Density of states near the Fermi level and work function of films with (11-20) faces

The table lists 9 films with (11-20) faces. For each crystal it gives the density of states near the Fermi level and work function. All values were calculated with PBEsol in Quantum ESPRESSO.

\begin{tabular}{lrrrr}
\hline
crystal & crystal structure & film & DOS within 0.2 eV of the Fermi level (states/eV per atom) & work function (eV) \\
\hline
PtSb2(11-20) & P-3m1 & 7.9 Å & 0.64 & 4.65 \\
IrMo(11-20) & WC type & 5.5 Å & 1.13 & 4.59 \\
TaN(11-20) & WC type & 10.2 Å & 0.42 & 4.49 \\
CoNi(11-20) & R-3m & 7.3 Å & 1.32 & 4.48 \\
FeCu(11-20) & R-3m & 4.9 Å & 0.90 & 4.35 \\
MoN(11-20) & P6\_3/mmc & 7.1 Å & 0.60 & 4.29 \\
CrMoCN(11-20) & P3m1 & 8.3 Å & 0.51 & 4.28 \\
CaSi2(11-20) & CdI2 type & 3.9 Å & 0.35 & 4.15 \\
TaSiC2(11-20) & R3m & 9.6 Å & 0.25 & 4.08 \\
\hline
\end{tabular}

The work function mostly grows with the density of states near the Fermi level. A few crystals may break this pattern. An exception: CoNi(11-20) has a density of states near the Fermi level of 1.32 states/eV per atom, above the 0.64 states/eV per atom of PtSb2(11-20). Its work function, 4.48 eV, is smaller than the 4.65 eV of PtSb2(11-20). PtSb2(11-20) has the largest work function in the table, at 4.65 eV. TaSiC2(11-20) has the smallest, at 4.08 eV.